Fermi velocity and density of states near the Fermi level for a set of crystals that contain nitrogen

For 16 crystals that contain nitrogen, I calculated the Fermi velocity and density of states near the Fermi level with optB86b-vdW in VASP. The results are in the table below. Before these calculations, the structures were relaxed with PBEsol. Unlike the other columns, the mean atomic mass is taken from the formula rather than from the calculations.

```json
[
  {"crystal": "VN (rock salt)", "mean atomic mass (u)": 32.47, "mean Fermi velocity (×10⁵ m/s)": 4.43, "DOS within 0.2 eV of the Fermi level (states/eV per atom)": 0.8},
  {"crystal": "Ba2N (R-3m)", "mean atomic mass (u)": 96.22, "mean Fermi velocity (×10⁵ m/s)": 2.77, "DOS within 0.2 eV of the Fermi level (states/eV per atom)": 0.6},
  {"crystal": "WN (WC type)", "mean atomic mass (u)": 98.92, "mean Fermi velocity (×10⁵ m/s)": 7.18, "DOS within 0.2 eV of the Fermi level (states/eV per atom)": 0.5},
  {"crystal": "ZrSiN2 (P4/mmm)", "mean atomic mass (u)": 36.83, "mean Fermi velocity (×10⁵ m/s)": 7.27, "DOS within 0.2 eV of the Fermi level (states/eV per atom)": 0.4},
  {"crystal": "TiN (rock salt)", "mean atomic mass (u)": 30.94, "mean Fermi velocity (×10⁵ m/s)": 7.11, "DOS within 0.2 eV of the Fermi level (states/eV per atom)": 0.4},
  {"crystal": "ZrTiN2 (P4/mmm)", "mean atomic mass (u)": 41.78, "mean Fermi velocity (×10⁵ m/s)": 7.35, "DOS within 0.2 eV of the Fermi level (states/eV per atom)": 0.4},
  {"crystal": "TaN (rock salt)", "mean atomic mass (u)": 97.48, "mean Fermi velocity (×10⁵ m/s)": 9.89, "DOS within 0.2 eV of the Fermi level (states/eV per atom)": 0.4},
  {"crystal": "TaMoN2 (P-3m1)", "mean atomic mass (u)": 76.23, "mean Fermi velocity (×10⁵ m/s)": 6.13, "DOS within 0.2 eV of the Fermi level (states/eV per atom)": 0.4},
  {"crystal": "TiCrN2 (P4/mmm)", "mean atomic mass (u)": 31.97, "mean Fermi velocity (×10⁵ m/s)": 5.03, "DOS within 0.2 eV of the Fermi level (states/eV per atom)": 0.4},
  {"crystal": "TiTaCN (R3m)", "mean atomic mass (u)": 63.71, "mean Fermi velocity (×10⁵ m/s)": 6.75, "DOS within 0.2 eV of the Fermi level (states/eV per atom)": 0.3},
  {"crystal": "ZrN (rock salt)", "mean atomic mass (u)": 52.62, "mean Fermi velocity (×10⁵ m/s)": 10.25, "DOS within 0.2 eV of the Fermi level (states/eV per atom)": 0.3},
  {"crystal": "Ti2CN (R-3m)", "mean atomic mass (u)": 30.44, "mean Fermi velocity (×10⁵ m/s)": 6.03, "DOS within 0.2 eV of the Fermi level (states/eV per atom)": 0.3},
  {"crystal": "ZrHfN2 (P4/mmm)", "mean atomic mass (u)": 74.43, "mean Fermi velocity (×10⁵ m/s)": 10.09, "DOS within 0.2 eV of the Fermi level (states/eV per atom)": 0.3},
  {"crystal": "HfMoN2 (P-6m2)", "mean atomic mass (u)": 75.61, "mean Fermi velocity (×10⁵ m/s)": 2.41, "DOS within 0.2 eV of the Fermi level (states/eV per atom)": 0.3},
  {"crystal": "NbN (NiAs type)", "mean atomic mass (u)": 53.46, "mean Fermi velocity (×10⁵ m/s)": 4.70, "DOS within 0.2 eV of the Fermi level (states/eV per atom)": 0.2},
  {"crystal": "HfWN2 (P-6m2)", "mean atomic mass (u)": 97.59, "mean Fermi velocity (×10⁵ m/s)": 2.74, "DOS within 0.2 eV of the Fermi level (states/eV per atom)": 0.2}
]
```

In the table, ZrN has the highest Fermi velocity and HfMoN2 the lowest Fermi velocity, with values of 10.25 ×10⁵ m/s and 2.41 ×10⁵ m/s respectively. As far as this table shows, the Fermi velocity gives no clear indication of the mean atomic mass. Of the crystals in the table, 4 contain zirconium. Their mean Fermi velocity is 8.74 ×10⁵ m/s, while that of the others is 5.43 ×10⁵ m/s. For WN and ZrSiN2, the Fermi velocity hardly differs (7.18 ×10⁵ m/s against 7.27 ×10⁵ m/s), while the mean atomic mass differs clearly (98.92 u against 36.83 u).